In the table below, 20 sheets that contain oxygen are listed together with their energy above the bulk and band gap, which were calculated with PBE+D3(BJ) using GPAW.

| crystal | form | energy above the bulk (J/m²) | band gap (eV) |
|---|---|---|---|
| BNO2 | 3 layers | 0.278 | 0.00 |
| CoO2 | 5 layers | 0.340 | 0.00 |
| NbO2 | 3 layers | 0.522 | 0.00 |
| TiBrO | 2 layers | 0.370 | 0.00 |
| CrCo3O8 | single layer | 0.313 | 0.00 |
| NaTiWO4 | single layer | 0.671 | 0.00 |
| VMn3O8 | 2 layers | 0.307 | 0.00 |
| V2CO2 | single layer | 0.472 | 0.00 |
| Mn2FeO6 | single layer | 0.244 | 0.00 |
| LaBiS2O | single layer | 0.685 | 0.86 |
| ZrHfTeO3 | 2 layers | 0.394 | 0.91 |
| NiO2 | 4 layers | 0.342 | 0.92 |
| ZnSn7O8 | 2 layers | 0.528 | 1.27 |
| MnC2O6 | single layer | 0.101 | 1.76 |
| Hg6Si2O7 | 2 layers | 0.971 | 1.85 |
| ZnSn3O4 | single layer | 0.412 | 2.52 |
| MgPbO2 | single layer | 0.314 | 2.62 |
| YIO | 3 layers | 0.304 | 3.47 |
| ZnWO4 | single layer | 0.359 | 3.54 |
| NaBH4O4 | single layer | 0.563 | 4.69 |

CrCo3O8 (energy above the bulk 0.313 J/m², band gap 0.00 eV) and MgPbO2 (energy above the bulk 0.314 J/m², band gap 2.62 eV) agree closely in the first property but not in the second. Within this table, the energy above the bulk gives no clear indication of the band gap. Averaged over the 3 crystals that contain zinc, the band gap is 2.44 eV, and averaged over the others, 1.00 eV.